Defect formation energy, maximum shift of a host atom and outward shift of the neighbours for a set of yttrium vacancies

Consider 12 yttrium vacancies. For each of them, defect formation energy, maximum shift of a host atom and outward shift of the neighbours were calculated with MACE-MPA-0+D3(BJ), using MACE, and the results are collected in the table.

```
crystal,crystal structure,defect,defect formation energy (eV),max. shift of a host atom (Å),mean outward shift of neighbours (Å)
Y2TaNbO8,C2,"Y vacancy (site 2 of 2), cell of 23 atoms",13.3,0.80,0.2
YAl3O6,R3,"Y vacancy, cell of 39 atoms",12.0,0.18,0.0
YNbO4,C2/c,"Y vacancy, cell of 23 atoms",14.7,0.40,0.2
Y2SiGeO7,Cm,"Y vacancy, cell of 32 atoms",14.5,0.80,0.4
YInO3,R32,"Y vacancy, cell of 29 atoms",13.0,0.30,0.2
Y2O3,R-3c,"Y vacancy, cell of 29 atoms",3.5,0.34,0.3
YGaN2,P-4m2,"Y vacancy, cell of 31 atoms",7.3,0.30,0.1
Y2Sc2AlN5,R3m,"Y vacancy (site 2 of 2), cell of 29 atoms",7.0,0.15,0.1
LaYAl2O6,Imm2,"Y vacancy, cell of 39 atoms",11.9,0.35,0.3
YTaO4,P2/c,"Y vacancy, cell of 23 atoms",13.2,0.81,0.3
Y2InN3,Immm,"Y vacancy, cell of 29 atoms",7.2,0.19,0.2
YN,P6_3/mmc,"Y vacancy, cell of 47 atoms",3.8,0.32,0.3
```

The maximum shift of a host atom ranges from 0.15 Å for the Y vacancy in Y2Sc2AlN5 up to 0.81 Å for the Y vacancy in YTaO4. Maximum shift of a host atom and outward shift of the neighbours tend to move together here, a larger maximum shift of a host atom mostly coming with a larger outward shift of the neighbours. The Y vacancy in Y2TaNbO8 runs against this trend. Its maximum shift of a host atom is larger than that of the Y vacancy in YN (0.80 Å against 0.32 Å), yet its outward shift of the neighbours is smaller (0.2 Å against 0.3 Å). The 8 crystals that contain oxygen have a mean maximum shift of a host atom of 0.50 Å. The others average 0.24 Å. We treat the defects as neutral and take their energies for exchange of atoms with the pure elements.